We calculate the substitution energy, distance to the site's neighbours and change in volume per atom of 15 hafnium-doped crystals. We use r2SCAN and run the calculations in VASP 6.6.1. The table below shows the results.

```
crystal   crystal structure                      defect  substitution energy (eV)  mean distance to neighbours (Å)  change in volume (%)
Sc5In2N7               C2/m  Hf-doped, cell of 28 atoms                      0.40                             2.22                   0.1
ZrV2            cubic Laves  Hf-doped, cell of 24 atoms                     -0.08                             3.05                  -0.2
Pa3Sb4                I-43d  Hf-doped, cell of 28 atoms                      0.71                             3.09                  -1.1
Ti2Pd                I4/mmm  Hf-doped, cell of 27 atoms                      0.05                             2.97                   1.2
NiO                    R-3m  Hf-doped, cell of 28 atoms                     -3.03                             2.09                   4.0
TaNbVN3                  R3  Hf-doped, cell of 24 atoms                     -0.31                             2.21                   0.8
LiZrAlPd              F-43m  Hf-doped, cell of 32 atoms                      0.13                             2.73                  -0.3
TiAl3                I4/mmm  Hf-doped, cell of 36 atoms                      0.15                             2.85                   1.0
ZrAlNi                P-62m  Hf-doped, cell of 27 atoms                      0.01                             2.85                  -0.3
ScIr2           cubic Laves  Hf-doped, cell of 24 atoms                      0.27                             3.08                  -0.1
ZrAl3                I4/mmm  Hf-doped, cell of 32 atoms                      0.38                             2.89                  -0.3
SrAg2                  Imma  Hf-doped, cell of 24 atoms                      2.59                             3.44                  -3.0
TaP                  I4_1md  Hf-doped, cell of 36 atoms                     -0.44                             2.57                   0.6
Zr4Ru2N               Fd-3m  Hf-doped, cell of 28 atoms                     -0.27                             2.69                  -0.2
TaNbP4                   Cm  Hf-doped, cell of 36 atoms                     -0.01                             2.80                   0.6
```

Hf-doped SrAg2 has the largest distance to the site's neighbours in the table, at 3.44 Å. Hf-doped NiO has the smallest, at 2.09 Å. Crystals with a larger distance to the site's neighbours mostly have a higher substitution energy as well. Hf-doped Sc5In2N7 has a distance to the site's neighbours of 2.22 Å and a substitution energy of 0.40 eV. Hf-doped ZrV2 has a larger distance to the site's neighbours, 3.05 Å. Its substitution energy, -0.08 eV, is nonetheless lower. This pair goes against the trend. The 3 crystals that contain nitrogen have a mean distance to the site's neighbours of 2.37 Å. The others have a mean of 2.87 Å.

We treat the defects as neutral. The energies refer to atoms exchanged with the pure elements.